Calculated minimum optical phonon frequency, refractive index, mean nearest-neighbour distance and static permittivity for a set of crystals that contain copper

This screening covered 9 crystals that contain copper. Their minimum optical phonon frequency, refractive index, mean nearest-neighbour distance and static permittivity were computed with r2SCAN+D3(BJ) in the unnamed code and are collected in the table.

```
crystal    structure  min. optical phonon at Γ (cm⁻¹)  long-wavelength refractive index  mean nearest-neighbour distance (Å)  static relative permittivity
CuCSN         P6_3mc                            23.58                             2.161                               1.4661                          5.34
CuSeCN        P6_3mc                            17.42                             2.149                               1.5057                          5.44
GaCuO2      P6_3/mmc                            51.75                             2.343                               1.8791                          9.73
CuScO2          R-3m                           137.60                             2.353                               1.8900                         12.24
BaCu2O2     I4_1/amd                            48.55                             2.366                               1.9812                         14.39
ZnCu2SiS4     Pmn2_1                            64.89                             2.592                               2.1894                          8.69
MgCu2SiS4      I-42m                            87.92                             2.466                               2.2120                          8.14
Zn2AlCuS4      I-42m                            86.51                             2.394                               2.2767                          8.18
TaCu3Se4       P-43m                            73.95                             2.614                               2.4343                          7.08
```

- CuCSN and TaCu3Se4 mark the lower and upper limits of the mean nearest-neighbour distance, with 1.4661 Å and 2.4343 Å respectively.
- Sorting the table by mean nearest-neighbour distance shows the refractive index mostly increasing along with it.
- Zn2AlCuS4 goes against the trend when set beside ZnCu2SiS4. Its mean nearest-neighbour distance is larger, 2.2767 Å against 2.1894 Å, while its refractive index is lower, 2.394 against 2.592.